**Crystals of space group Cm: calculated formation energy, bulk modulus, mean nearest-neighbour distance and density**

This table collects our PBEsol results for the formation energy, bulk modulus, mean nearest-neighbour distance and density of 8 crystals of space group Cm. We run all calculations in the unnamed code.

| crystal | formation energy (eV/atom) | bulk modulus (GPa) | mean nearest-neighbour distance (Å) | density (g/cm³) |
|---|---|---|---|---|
| LuY3O6 | −3.5902 | 153.5 | 2.2330 | 6.8 |
| Cs2LiGaH5F | −0.6941 | 15.0 | 1.9696 | 3.8 |
| Al2GaIn3N6 | −0.4805 | 159.3 | 1.9581 | 5.9 |
| ZnGaAgSe3 | −0.4797 | 61.3 | 2.4379 | 5.6 |
| Sn3Pb3TeSe2S3 | −0.4609 | 51.0 | 2.8974 | 7.0 |
| Hg2SeS | −0.1953 | 54.6 | 2.5742 | 7.9 |
| TaNbSb2 | −0.1100 | 144.2 | 2.7708 | 10.4 |
| Si2C | 0.2214 | 141.8 | 1.8598 | 2.8 |

We see mean nearest-neighbour distance and density move together in most rows: a crystal with a larger mean nearest-neighbour distance usually has a higher density. Cs2LiGaH5F and Al2GaIn3N6 go against this tendency: Cs2LiGaH5F has the larger mean nearest-neighbour distance (1.9696 Å against 1.9581 Å), yet its density is lower, 3.8 g/cm³ against 5.9 g/cm³. Of all entries, Sn3Pb3TeSe2S3 shows the largest mean nearest-neighbour distance (2.8974 Å) and Si2C the smallest mean nearest-neighbour distance (1.8598 Å).